Crystals of space group C2/m, computed Poisson's ratio, formation energy and transverse speed of sound

The table lists the Poisson's ratio, formation energy and transverse speed of sound of 7 crystals of space group C2/m, calculated with PET-MAD-S 1.6+D3(BJ) in UPET.

```
crystal       Poisson's ratio  formation energy (eV/atom)  transverse speed of sound (km/s)
Sc5GaN6                0.2064                      -1.955                             5.621
ScInN2                 0.2404                      -1.149                             4.354
RbK5F6                 0.2649                      -3.002                             2.660
Li2InBiS4              0.2341                      -1.067                             2.560
Zn2Cd2SiGeS8           0.3564                      -0.668                             2.473
Rb4PdPtC4              0.3150                      -0.113                             1.933
K4AgAuP2               0.2906                      -0.543                             1.824
```

RbK5F6 sits at the bottom in formation energy with -3.002 eV/atom. Rb4PdPtC4 sits at the top with -0.113 eV/atom. Where the transverse speed of sound is higher, the formation energy is usually lower. One case against the trend: for Sc5GaN6 the transverse speed of sound is 5.621 km/s and the formation energy is -1.955 eV/atom, for RbK5F6 the transverse speed of sound is 2.660 km/s and the formation energy is -3.002 eV/atom. The higher transverse speed of sound here comes with the higher formation energy.